Computed density and volume per atom across crystals of two elements

For this screening we calculated the density and volume per atom of 18 crystals of two elements using PBE as implemented in VASP 6.6.1, and the results are collected in the table. The column with the mean atomic mass needs no calculation, since it follows from the chemical formula.

| crystal | mean atomic mass (u) | density (g/cm³) | volume per atom (Å³) |
|---|---|---|---|
| Ca5O (I4/mmm) | 36.06 | 1.5 | 39.5 |
| Mg3H (P6_3/mcm) | 18.48 | 1.8 | 17.2 |
| Si4N (I-43m) | 25.27 | 2.8 | 15.2 |
| KZn2 (R-3m) | 56.62 | 2.9 | 32.8 |
| KBr (Pmma) | 59.50 | 3.0 | 33.1 |
| SiB2 (CdI2 type) | 16.57 | 3.2 | 8.5 |
| Si5As3 (Cm) | 45.65 | 3.4 | 22.3 |
| MgSe (WC type) | 51.64 | 3.9 | 21.8 |
| ZnH (zinc blende) | 33.19 | 5.0 | 11.0 |
| B3As4 (I-43d) | 47.45 | 5.0 | 15.6 |
| Li3Ta (I4/mmm) | 50.44 | 5.1 | 16.5 |
| SiTe2 (F-43m) | 94.43 | 5.2 | 30.0 |
| InH (zinc blende) | 57.91 | 5.4 | 17.7 |
| TiGe4 (Im-3m) | 67.68 | 5.5 | 20.6 |
| Zr2C (I4/mcm) | 64.82 | 7.1 | 15.2 |
| NaOs (P2_1/m) | 106.61 | 7.1 | 24.9 |
| PtSe2 (rutile) | 117.67 | 8.7 | 22.4 |
| TlRu2 (fluorite) | 135.51 | 11.4 | 19.7 |

- The highest density belongs to TlRu2 and the lowest density to Ca5O, with 11.4 g/cm³ and 1.5 g/cm³ respectively.
- The density and the mean atomic mass follow each other fairly well. A higher density usually means a higher mean atomic mass.
- Not every crystal fits, though. ZnH has a density of 5.0 g/cm³ against 2.9 g/cm³ for KZn2, but its mean atomic mass, at 33.19 u, is lower than the 56.62 u of KZn2.
- Why is KZn2 less dense than ZnH when its atoms are heavier? Each atom takes up more room (32.8 Å³ against 11.0 Å³), and that outweighs the extra mass.